Computed work function and density of states near the Fermi level for a set of single layers

Calculations with rSCAN in GPAW provided the work function and density of states near the Fermi level of 10 single layers, which are presented in the following table. Prior to these calculations, all structures were relaxed with PBEsol.

```
crystal   work function (eV)  DOS within 0.2 eV of the Fermi level (states/eV per atom)
ReW2S6                 4.138                                                       0.47
ReMo2S6                4.470                                                       0.44
NbSe2                  5.703                                                       0.85
NbWSe2S2               5.845                                                       0.56
TiWSe2S2               5.867                                                       0.54
TiSnSe4                5.902                                                       0.17
Nb2ReS6                5.937                                                       0.35
NbWS4                  6.107                                                       0.41
NbSnS4                 6.157                                                       0.38
V2CO2                  6.812                                                       0.31
```

For most pairs of crystals in the table, the one with the larger work function has the lower density of states near the Fermi level. NbSnS4 and TiSnSe4 go against this tendency. NbSnS4 has the larger work function of the two (6.157 eV against 5.902 eV). Yet its density of states near the Fermi level is higher: 0.38 states/eV per atom against 0.17 states/eV per atom.